Below you'll find maximum atomic spin moment, change in volume per atom, maximum gap near the Fermi level and distance to the site's neighbours of 7 point defects in crystals that contain copper, as calculated with r2SCAN in the unnamed code.

```
crystal,crystal structure,defect,max. spin moment of an atom (μB),change in volume (%),max. gap near the Fermi level (eV),mean distance to neighbours (Å)
MgCu2SiS4,Pmn2_1,"Sb-doped, cell of 32 atoms",0.2,3.3,1.210,2.51
AlCuO2,P6_3/mmc,"Br-doped, cell of 32 atoms",0.2,6.3,0.979,2.46
CuPN2,I-42d,"Te-doped, cell of 32 atoms",0.2,6.1,0.401,2.37
ZnCu2GeS4,I-42m,5% Cl,0.2,1.4,0.352,2.53
CuScO2,P6_3/mmc,"P-doped, cell of 32 atoms",0.2,3.8,1.885,1.97
In4CuAg3Te8,P-4,"Zr-doped, cell of 32 atoms",0.6,0.3,0.632,2.81
Zn2CuAs2O8,P-1,6.25% N,0.7,0.5,1.135,1.79
```

For Zr-doped In4CuAg3Te8 the change in volume per atom is 0.3 %, the smallest in the set, whereas Br-doped AlCuO2 reaches 6.3 %, the largest. In general, a larger change in volume per atom goes with a smaller maximum atomic spin moment in this table. Zn2CuAs2O8 with 6.25% N goes against this: its change in volume per atom is larger than that of Zr-doped In4CuAg3Te8 (0.5 % against 0.3 %), yet its maximum atomic spin moment is larger, 0.7 μB against 0.6 μB.